### Computed density of states near the Fermi level and work function of films with (11-20) faces

The following 17 films with (11-20) faces were calculated with PBE. The program was SIESTA 5.4.2. The table shows their density of states near the Fermi level and work function. A prior relaxation with PBEsol provided the crystal structures.

```
crystal	crystal structure	film	DOS within 0.2 eV of the Fermi level (states/eV per atom)	work function (eV)
Sc2V(11-20)	P-6m2	4.7 Å	1.47	2.8
Y3Si2I(11-20)	P-3m1	6.2 Å	0.92	3.1
Zr2HfNbN4(11-20)	P-6m2	7.7 Å	0.59	3.3
Ti(11-20)	P6/mmm	4.5 Å	2.14	3.3
NbVCN(11-20)	P3m1	5.8 Å	0.76	3.6
NiPdBi2(11-20)	P-3m1	4.2 Å	0.53	3.7
Zr2Al(11-20)	P6_3/mmc	7.3 Å	1.28	3.8
Al(11-20)	hcp	11.4 Å	0.45	3.8
NbMoN2(11-20)	P-6m2	7.2 Å	0.49	3.8
AlCo(11-20)	WC type	8.1 Å	0.82	3.9
TaSiC2(11-20)	P3m1	6.4 Å	0.28	3.9
Al4Ag3(11-20)	R3m	5.8 Å	0.46	4.0
In2Ni2Au(11-20)	P3m1	4.3 Å	0.66	4.2
Al4CuPt(11-20)	R-3m	6.2 Å	0.42	4.3
Si4GeC(11-20)	P3m1	5.4 Å	0.22	4.7
CoNiSi4(11-20)	–	9 Å, Co at the surface	0.39	4.8
NiSe(11-20)	R3m	9.8 Å	0.56	4.8
```

The work function and the density of states near the Fermi level tend to move in opposite directions. Where the work function is larger, the density of states near the Fermi level is mostly lower. Not every pair follows this. NiSe(11-20) has a work function of 4.8 eV, and TaSiC2(11-20) one of 3.9 eV. The density of states near the Fermi level of NiSe(11-20) is higher, however, at 0.56 states/eV per atom compared with 0.28 states/eV per atom.